### Surface energy and mean nearest-neighbour distance for a set of films that contain nitrogen

For 12 films that contain nitrogen, we calculated the surface energy and mean nearest-neighbour distance with MACE-MPA-0, using MACE 0.3.16. The results are collected in the table.

```
crystal         crystal structure    film  surface energy (J/m²)  mean nearest-neighbour distance (Å)
CsCN(010)                    Amm2  14.4 Å                   0.18                               1.8807
ZnGeN2(100)                Pna2_1  13.6 Å                   1.51                               1.8939
TaNO(001)                    C2/m   6.4 Å                   1.01                               1.9328
Ti3CN2(10-10)               P-3m1   7.9 Å                   3.18                               1.9968
Ti2Mo2CN3(100)               Imm2   5.7 Å                   2.04                               2.0208
Nb3VN4(11-20)               P-6m2   5.8 Å                   2.07                               2.0516
Ti5C2N3(010)                 Immm   6.4 Å                   1.80                               2.0834
Ti2CN(110)                 P4/mmm   8.6 Å                   1.96                               2.0857
HfTiN(010)                   Cmmm   7.5 Å                   2.34                               2.1177
Zr2HfN3(010)                 C2/m   9.6 Å                   2.51                               2.2015
Nb4CS2N(11-20)              P-3m1   6.6 Å                   1.44                               2.2181
Ba2N(11-20)                  R-3m   3.9 Å                   0.09                               2.5431
```

Of all crystals in the table, Ba2N(11-20) has the largest mean nearest-neighbour distance (2.5431 Å), and CsCN(010) has the smallest mean nearest-neighbour distance (1.8807 Å). The mean nearest-neighbour distance does not follow the surface energy in any clear way here.